The table below gives the electron affinity, surface energy and band gap of 8 films with (010) faces. All values come from PBE calculations carried out in Quantum ESPRESSO.

| crystal | crystal structure | film | electron affinity (eV) | surface energy (J/m²) | band gap (eV) |
|---|---|---|---|---|---|
| Sc2GaN3(010) | Immm | 9.0 Å | 3.073 | 0.93 | 0.994 |
| Al3As2P(010) | Imm2 | 18.0 Å | 4.390 | 0.71 | 1.006 |
| Ag2GeS3(010) | Cmc2_1 | 3.5 Å | 3.979 | 0.17 | 1.453 |
| NbVO5(010) | Cm | 9.3 Å | 5.002 | 0.54 | 1.765 |
| MgSn2O3(010) | P2_1/m | 4.0 Å | 2.774 | 0.53 | 2.046 |
| CsPbI3(010) | Pnma | 9.8 Å | 2.985 | 0.12 | 2.790 |
| MgBe3O4(010) | Cm | 4.3 Å | 2.167 | 0.97 | 3.593 |
| BaCSNCl(010) | P2_1/m | 7.0 Å | 1.737 | 0.26 | 3.800 |

A larger band gap tends to go with a smaller electron affinity in this table. One exception concerns NbVO5(010) and Sc2GaN3(010): NbVO5(010) has the larger band gap, 1.765 eV compared with 0.994 eV, but its electron affinity, 5.002 eV, is larger than the 3.073 eV of Sc2GaN3(010). Among these crystals, BaCSNCl(010) has the largest band gap, 3.800 eV, and Sc2GaN3(010) the smallest, 0.994 eV.